Here I report calculated ionisation energy and minimum direct gap for 7 films with (111) faces that contain chlorine. All values come from HSE06@PBE calculations carried out in GPAW 26.7.0. The geometries come from an earlier relaxation with PBEsol, not from the method used for the properties.

```
crystal,crystal structure,film,ionisation energy (eV),minimum direct gap (eV)
Cs2SnCl6(111),Fm-3m,11.9 Å,7.864,4.176
CaClF(111),–,"8 Å, F at the surface",7.709,6.675
SrCl2(111),fluorite,16.0 Å,8.222,6.917
CaBrCl(111),–,"8 Å, Br at the surface",8.280,6.483
Cs2HfCl6(111),Fm-3m,17.8 Å,7.786,5.822
CaCl2(111),–,"8 Å, Cl at the surface",8.306,6.974
Cs2TeCl6(111),Fm-3m,6.0 Å,6.547,3.829
```

The ionisation energy ranges from 6.547 eV for Cs2TeCl6(111) to 8.306 eV for CaCl2(111). In general, the minimum direct gap is larger where the ionisation energy is higher, although the trend is not strict. An exception is found for Cs2SnCl6(111) and CaClF(111): the ionisation energy of Cs2SnCl6(111) is higher (7.864 eV against 7.709 eV), yet its minimum direct gap is smaller (4.176 eV against 6.675 eV). The 3 crystals that contain caesium have a mean ionisation energy of 7.399 eV, against 8.129 eV for the rest.